Below you will find 8 bromine-doped crystals, each with its substitution energy, change in volume per atom and distance to the site's neighbours as calculated in UPET 0.3.1 with PET-OMat-S+D3(BJ).

| crystal | crystal structure | defect | substitution energy (eV) | change in volume (%) | mean distance to neighbours (Å) |
|---|---|---|---|---|---|
| ZrGeTe | P4/nmm | Br-doped, cell of 24 atoms | -0.1 | -0.209 | 3.22 |
| Sb4Te3Se3 | Pm | Br-doped, cell of 40 atoms | -0.9 | 0.351 | 3.20 |
| GaIn3Se4 | P3m1 | Br-doped, cell of 32 atoms | 0.0 | 0.666 | 2.81 |
| Cs2AgSbCl6 | Fm-3m | Br-doped, cell of 30 atoms | 0.4 | 0.857 | 2.78 |
| WMoSe2S2 | P3m1 | Br-doped, cell of 24 atoms | 0.9 | 1.076 | 2.59 |
| Zr2TeSO2 | P2_1 | Br-doped, cell of 24 atoms | 0.6 | 1.127 | 2.77 |
| CdS | wurtzite | Br-doped, cell of 36 atoms | 0.2 | 1.453 | 2.85 |
| Zn3Cd2SeS4 | R3m | Br-doped, cell of 30 atoms | 0.9 | 2.659 | 2.72 |

The substitution energy and the change in volume per atom mostly move together in this table, with a higher substitution energy usually meaning a larger change in volume per atom. The tendency does not hold for Br-doped WMoSe2S2 and Br-doped CdS. Although Br-doped WMoSe2S2 has a higher substitution energy (0.9 eV against 0.2 eV), its change in volume per atom (1.076 %) is smaller than that of Br-doped CdS (1.453 %).

Among the 4 crystals that contain sulfur, the change in volume per atom averages 1.579 %, while the other crystals average 0.416 %. The change in volume per atom is largest for Br-doped Zn3Cd2SeS4 (2.659 %) and smallest for Br-doped ZrGeTe (-0.209 %).

We treat the defects as neutral, and the energies assume atoms are exchanged with the pure elements.